### Values of volume per atom and density for a set of elemental crystals

Each row of the table is one of 19 elemental crystals. The volume per atom and density are given for each. The calculations used LDA and were run in VASP.

| crystal | structure | volume per atom (Å³) | density (g/cm³) |
|---|---|---|---|
| B | Pm-3m | 6.5 | 2.77 |
| C | Im-3m | 7.0 | 2.85 |
| Be | P6/mmm | 7.7 | 1.94 |
| C | P6/mmm | 8.8 | 2.28 |
| Cu | Immm | 10.9 | 9.64 |
| Cu | P6/mmm | 11.1 | 9.48 |
| P | fcc | 13.9 | 3.69 |
| Tc | bcc | 13.9 | 11.55 |
| Pd | I4/mmm | 14.2 | 12.47 |
| Re | P6_3/mmc | 14.4 | 21.50 |
| Tc | Pm-3m | 15.4 | 10.45 |
| Pd | Pm-3m | 16.4 | 10.79 |
| Cl | bcc | 18.3 | 3.21 |
| Li | bcc | 18.7 | 0.62 |
| S | P3_221 | 21.2 | 2.51 |
| Cd | Pm-3m | 23.4 | 7.96 |
| Sn | fcc | 25.9 | 7.62 |
| Na | hcp | 33.3 | 1.15 |
| Na | Pm-3n | 33.5 | 1.14 |

For Na (Pm-3n) the volume per atom is 33.5 Å³. No crystal in the table goes above that. For B it is 6.5 Å³, and none goes below. In this table, knowing the volume per atom of a crystal tells you little about its density. The two are not clearly linked. A crystal's density is its mean atomic mass divided by its volume per atom. In u and Å³, the conversion factor to g/cm³ is 1.6605. A similar volume per atom does not mean a similar density. Pd (I4/mmm) and Re show this. The volume per atom is 14.2 Å³ against 14.4 Å³, but the density is 12.47 g/cm³ against 21.50 g/cm³.